### Point defects in crystals that contain sulfur, pair interaction energy and gap between filled and empty levels

I ran PBEsol calculations in the unnamed plane-wave code for 6 point defects in crystals that contain sulfur, and the table collects their pair interaction energy and gap between filled and empty levels.

| crystal | crystal structure | defect | pair interaction energy, negative for attraction (eV) | gap between filled and empty levels (eV) |
|---|---|---|---|---|
| PtS | P4_2/m | middle pair of Sb dopants, cell of 32 atoms | 0.57 | 0.0 |
| ZnS | P6_3mc | close pair of C dopants, cell of 32 atoms | -0.28 | 0.0 |
| Zn2Cd2SeS3 | R3m | close pair of Mg dopants, cell of 48 atoms | 0.02 | 0.6 |
| In2SeS2 | I4_1md | middle pair of Po dopants, cell of 40 atoms | 0.01 | 1.3 |
| NbTl3S4 | I-43m | close pair of Hg dopants, cell of 32 atoms | -0.76 | 1.4 |
| Li3NbS4 | P-43m | far pair of Cu dopants, cell of 32 atoms | 0.13 | 2.0 |

In this set, pair interaction energy and gap between filled and empty levels do not seem to be related in any clear way. Of all entries, PtS (middle pair of Sb dopants) has the highest pair interaction energy, at 0.57 eV, and NbTl3S4 (close pair of Hg dopants) has the lowest, at -0.76 eV.